Table of maximum atomic spin moment and gap between filled and empty levels for point defects in crystals that contain selenium

These are my LDA results from SIESTA for 6 point defects in crystals that contain selenium, listing the maximum atomic spin moment and gap between filled and empty levels of each. For the structures I used PBE relaxations done in advance, with a different method from the one used here.

```
crystal    crystal structure                                                            defect  max. spin moment of an atom (μB)  gap between filled and empty levels (eV)
GaSe                       –                               Ga vacancy, sheet, cell of 63 atoms                             0.232                                     0.075
WMo2Se4S2                  –  W-on-Se antisite (next to 1 Mo and 2 W), sheet, cell of 27 atoms                             1.162                                     0.000
MgZnSeS                 Pmm2                                                          12.5% As                             0.548                                     0.170
Mg2SeS                 P-4m2                                      Mg vacancy, cell of 31 atoms                             0.440                                     0.000
MnSe                    R-3m                               Mn-on-Se antisite, cell of 28 atoms                             4.166                                     0.063
ZnCdTeSe                 R3m                               Zn-on-Te antisite, cell of 28 atoms                             0.000                                     0.000
```

As far as I can tell, the maximum atomic spin moment doesn't follow the gap between filled and empty levels here, in either direction.